Computed density, volume per atom and formation energy for crystals that contain zirconium

This table collects calculated density, volume per atom and formation energy for 7 crystals that contain zirconium, obtained with PBE in SIESTA 5.4.2. Unlike the other columns, the mean atomic mass is not calculated but taken from the formula.

| crystal | density (g/cm³) | volume per atom (Å³) | mean atomic mass (u) | formation energy (eV/atom) |
|---|---|---|---|---|
| ZrHfO4 (Cmmm) | 7.141 | 12.9 | 55.62 | -3.49 |
| ZrW3O8 (P2/m) | 9.033 | 11.8 | 64.23 | -2.17 |
| Zr2NbRuN4 (Cmmm) | 7.865 | 11.4 | 54.06 | -1.11 |
| ZrHf5Al2N2 (Cm) | 10.413 | 17.0 | 106.57 | -1.04 |
| ZrTiSi2 (Pmc2_1) | 4.908 | 16.5 | 48.82 | -0.83 |
| ZrTa2Ga9 (C2/m) | 8.991 | 16.6 | 90.05 | -0.26 |
| ZrNbMo2 (Heusler) | 8.807 | 17.7 | 94.01 | -0.02 |

In general, the volume per atom is larger where the formation energy is higher. Zr2NbRuN4 has a higher formation energy than ZrHfO4, -1.11 eV/atom against -3.49 eV/atom. Its volume per atom is nevertheless smaller, 11.4 Å³ against 12.9 Å³. Of all entries, ZrNbMo2 has the largest volume per atom (17.7 Å³) and Zr2NbRuN4 the smallest volume per atom (11.4 Å³).